Crystals that contain silver: maximum zone-centre phonon frequency without LO shift, Debye temperature and longitudinal speed of sound

Each row is one of 10 crystals that contain silver. The columns give the maximum zone-centre phonon frequency without LO shift, Debye temperature and longitudinal speed of sound. These are calculated values, obtained with PET-OMat-S in UPET.

| crystal | structure | max. phonon at Γ, no LO shift (cm⁻¹) | elastic Debye temperature (K) | longitudinal speed of sound (km/s) |
|---|---|---|---|---|
| AgAu4 | R-3m | 147 | 104 | 2.88 |
| ScTlAg2S4 | I-4 | 322 | 161 | 3.62 |
| Ag2SiTe3 | Cmc2_1 | 348 | 161 | 3.15 |
| Ni3Ag3Sn2 | Pmm2 | 201 | 216 | 3.78 |
| NiCuAgSn | Pmmm | 191 | 257 | 4.10 |
| TiAlAg2 | P4/mmm | 223 | 269 | 4.47 |
| Cu2AgRh | Pmm2 | 230 | 292 | 4.45 |
| Co2Ag | I4/mmm | 241 | 336 | 4.63 |
| Ti2AlAg | P4/mmm | 319 | 383 | 5.49 |
| TbCoAgB2 | I-4m2 | 641 | 409 | 5.27 |

As a rule of thumb, a higher Debye temperature comes with a higher longitudinal speed of sound in this table. Some crystals do not follow it. Cu2AgRh is an exception. Its Debye temperature is higher than that of TiAlAg2 (292 K against 269 K). Yet its longitudinal speed of sound is lower: 4.45 km/s against 4.47 km/s. Among these crystals, the longitudinal speed of sound of Ti2AlAg is highest, at 5.49 km/s. The longitudinal speed of sound of AgAu4 is lowest, at 2.88 km/s.